## Films that contain cobalt and their mean nearest-neighbour distance and work function

For 12 films that contain cobalt, the table gives mean nearest-neighbour distance and work function. The values come from LDA calculations run in the unnamed plane-wave code.

```
crystal            crystal structure                     film  mean nearest-neighbour distance (Å)  work function (eV)
LaCo2Ge(11-20)                  R-3m                    6.1 Å                               2.3452                3.75
TiCoNiSi6(100)                  I4mm                    3.6 Å                               2.3131                4.89
CoPt(11-20)                     R-3m                    6.6 Å                               2.4747                5.16
FeCo2Pt3(11-20)                    –   8 Å, Fe at the surface                               2.5105                5.16
Co3Pd2PtO6(100)                 C2/m                   12.7 Å                               1.8443                5.72
FeCoNi(010)                     Imm2                    5.2 Å                               2.4004                5.10
Ti2CoCu(010)                  P2_1/m                    9.0 Å                               2.3344                3.99
Co3Pd2PtSeO5(100)                  –  13 Å, Se at the surface                               1.9151                5.26
CoRe3(10-10)                P6_3/mmc                    4.6 Å                               2.5211                5.00
Al2CoCu(010)                    Cmmm                    5.6 Å                               2.3618                4.68
CoRe2Mo(10-10)                     –   9 Å, Mo at the surface                               2.5756                4.52
Al2CoNi(110)                  P4/mmm                   11.9 Å                               2.3944                5.01
```

Mean nearest-neighbour distance ranges from 1.8443 Å for Co3Pd2PtO6(100) up to 2.5756 Å for CoRe2Mo(10-10). The work function and the mean nearest-neighbour distance of these crystals vary independently, as far as the table shows.